## Crystals of space group P-4m2, calculated formation energy, minimum optical phonon frequency and lattice parameter c

Below are calculated values of the formation energy, minimum optical phonon frequency and lattice parameter c for 7 crystals of space group P-4m2. The method throughout was WC, run in GPAW.

| crystal | formation energy (eV/atom) | min. optical phonon at Γ (cm⁻¹) | c (Å) |
|---|---|---|---|
| GaBP2 | −0.18 | 159 | 5.179 |
| Al2SbAs | −0.27 | 74 | 5.911 |
| InAgSe2 | −0.36 | 31 | 6.163 |
| InCuSe2 | −0.41 | 49 | 5.737 |
| Cd2TeSe | −0.46 | 36 | 6.250 |
| KInSe2 | −0.77 | 35 | 7.789 |
| LiInSe2 | −0.83 | 57 | 6.031 |

By and large, the lattice parameter c falls as the minimum optical phonon frequency rises. Crystals whose minimum optical phonon frequency is higher tend to have a lattice parameter c that is smaller. Al2SbAs goes against this: its minimum optical phonon frequency is higher than that of InCuSe2 (74 cm⁻¹ against 49 cm⁻¹), yet its lattice parameter c is larger (5.911 Å against 5.737 Å). Splitting the table, the 4 crystals that contain indium average 43 cm⁻¹ in minimum optical phonon frequency, and the rest average 90 cm⁻¹. The highest minimum optical phonon frequency in the table belongs to GaBP2 (159 cm⁻¹), and the lowest to InAgSe2 (31 cm⁻¹).